**Formation energy and density of states near the Fermi level for crystals that contain tellurium**

Below are the formation energy and density of states near the Fermi level of 16 crystals that contain tellurium, each obtained from a PBEsol calculation in VASP.

```
crystal	structure	formation energy (eV/atom)	DOS within 0.2 eV of the Fermi level (states/eV per atom)
Nb2Te5	Cmmm	-0.0321	0.717
Mn2TeS	P3m1	-0.0732	0.696
ZnInBiTe	R3m	-0.1016	0.041
PdTe	wurtzite	-0.1049	0.819
GaAgTe2	R-3m	-0.1327	0.516
GaInTe3	R32	-0.1475	0.157
AgInTe2	R-3m	-0.1716	0.541
Pb2TeS	Imma	-0.2563	0.235
CdSnTeS	P4/mmm	-0.2799	0.181
Zn3TeSe2	P-3m1	-0.3204	0.255
Cd2TeS	R-3m	-0.3520	0.251
ScGe2SbTe2	P4mm	-0.3563	0.478
ZrVTe8	P422	-0.3909	0.381
Sc6CoTe2	P-62m	-0.7089	1.240
KAlTeS	Pmm2	-0.8287	0.043
DyScTe2	R-3m	-1.3675	1.622
```

For Nb2Te5 the formation energy is -0.0321 eV/atom, the highest formation energy listed. For DyScTe2 it is -1.3675 eV/atom, the lowest formation energy listed. Across these crystals, the density of states near the Fermi level does not follow the formation energy in any clear way. Mean formation energy: -0.8109 eV/atom for the 3 crystals that contain scandium, -0.2455 eV/atom for the rest.